### Crystals of space group P6_3/m, calculated lattice parameter c, density and mean nearest-neighbour distance

Below are lattice parameter c, density and mean nearest-neighbour distance of 7 crystals of space group P6_3/m. We calculated them with the unnamed plane-wave code at the r2SCAN+SOC level.

| crystal | c (Å) | density (g/cm³) | mean nearest-neighbour distance (Å) |
|---|---|---|---|
| Si3N4 | 2.9057 | 3.201 | 1.73 |
| Nb3S4 | 3.3809 | 4.947 | 2.48 |
| Si3As4 | 3.8601 | 3.675 | 2.37 |
| Si3P4 | 3.6423 | 2.297 | 2.23 |
| Si3Sb4 | 4.3339 | 4.186 | 2.62 |
| Nb3Se4 | 3.4728 | 6.400 | 2.61 |
| Nb3Te4 | 3.6656 | 7.069 | 2.81 |

The density tends to follow the mean nearest-neighbour distance. Higher values of one mostly come with higher values of the other. Si3P4 breaks the pattern when set beside Si3N4. Its mean nearest-neighbour distance is larger (2.23 Å against 1.73 Å). Its density, however, is lower (2.297 g/cm³ against 3.201 g/cm³).

The mean nearest-neighbour distance of Si3Sb4 (2.62 Å) is close to that of Nb3Se4 (2.61 Å). The density, however, is 4.186 g/cm³ for Si3Sb4 and 6.400 g/cm³ for Nb3Se4. Of all entries, Nb3Te4 has the largest mean nearest-neighbour distance, 2.81 Å. Si3N4 has the smallest one, 1.73 Å.